Arsenic vacancies and their maximum shift of a host atom, defect formation energy and outward shift of the neighbours

For 12 arsenic vacancies, we compute the maximum shift of a host atom, defect formation energy and outward shift of the neighbours with PBEsol, using the unnamed code, and collect the results in the table below.

```
crystal	crystal structure	defect	max. shift of a host atom (Å)	defect formation energy (eV)	mean outward shift of neighbours (Å)
Ga3In3As5P	R3	As vacancy (site 3 of 3), cell of 23 atoms	1.05	2.8	-0.290
Y8SbAs3Te4	R-3m	As vacancy, cell of 31 atoms	0.06	4.1	0.040
Ga2SbAs	P-4m2	As vacancy, +2.4% biaxial strain in the (001) plane, cell of 31 atoms	0.60	3.0	-0.372
Al5GaAs6	Pmm2	As vacancy (site 2 of 4), cell of 23 atoms	0.51	3.6	-0.252
TaNb7As2P6	Cm	As vacancy (next to 6 Nb), cell of 31 atoms	0.05	3.9	-0.023
Ba3AlAs3	Cmce	As vacancy (next to 2 Al), cell of 27 atoms	0.48	2.8	-0.282
Al6SbAs5	P3m1	As vacancy (site 2 of 5), cell of 47 atoms	0.58	3.6	-0.319
BaHfAs2	R-3m	As vacancy, cell of 27 atoms	0.29	2.7	0.285
AlGa5As4N2	P3m1	As vacancy (site 3 of 4), cell of 47 atoms	0.85	2.2	-0.426
In7As5P2	R3m	As vacancy (site 2 of 5), cell of 41 atoms	0.48	2.4	-0.345
Al3Ga3SbAs5	P3m1	As vacancy (site 2 of 5), cell of 47 atoms	0.66	3.6	-0.325
Al2AsP	P3m1	As vacancy (site 3 of 3), cell of 47 atoms	0.37	3.7	-0.242
```

The As vacancy in Ga3In3As5P has the largest maximum shift of a host atom in the table (1.05 Å), and the As vacancy in TaNb7As2P6 has the smallest maximum shift of a host atom (0.05 Å). As a rule, the table shows a smaller maximum shift of a host atom for crystals whose outward shift of the neighbours is larger.

The As vacancy in Ga3In3As5P does not follow this trend. Its outward shift of the neighbours is larger than that of the As vacancy in Ga2SbAs (−0.290 Å against −0.372 Å), but its maximum shift of a host atom is larger (1.05 Å against 0.60 Å). We find a further exception in the As vacancy in Al6SbAs5 and the As vacancy in In7As5P2. Although the As vacancy in Al6SbAs5 has the larger outward shift of the neighbours (−0.319 Å for the As vacancy in Al6SbAs5, −0.345 Å for the As vacancy in In7As5P2), its maximum shift of a host atom of 0.58 Å is larger than the 0.48 Å of the As vacancy in In7As5P2. The mean maximum shift of a host atom is 0.73 Å for the 5 crystals that contain gallium, compared with 0.33 Å for the rest of the table.

Each defect is neutral, and its energy refers to exchange of atoms with the pure elements.